Crystals with the fcc structure: Fermi velocity and density of states near the Fermi level

This table brings together 12 crystals with the fcc structure and their Fermi velocity and density of states near the Fermi level. The numbers come from PBE calculations run in FLEUR. All calculations start from crystal structures relaxed with PBEsol.

| crystal | mean Fermi velocity (×10⁵ m/s) | DOS within 0.2 eV of the Fermi level (states/eV per atom) |
|---|---|---|
| Co | 3.839 | 1.1 |
| Sn | 15.135 | 0.5 |
| Ti | 3.565 | 1.6 |
| Cd | 14.961 | 0.3 |
| Zr | 5.101 | 1.4 |
| Tl | 11.747 | 0.5 |
| Au | 13.506 | 0.3 |
| Cs | 5.470 | 1.2 |
| Li | 7.979 | 0.5 |
| Ba | 3.117 | 1.7 |
| Cu | 10.915 | 0.3 |
| Hf | 4.768 | 1.4 |

Looking down the Fermi velocity column, the largest value belongs to Sn (15.135 ×10⁵ m/s) and the smallest to Ba (3.117 ×10⁵ m/s). A higher density of states near the Fermi level mostly goes with a lower Fermi velocity in this table, although the trend is not strict. Not all crystals follow this pattern. The density of states near the Fermi level is higher for Sn (0.5 states/eV per atom) than for Cu (0.3 states/eV per atom), whereas the Fermi velocity of Sn (15.135 ×10⁵ m/s) is higher than that of Cu (10.915 ×10⁵ m/s).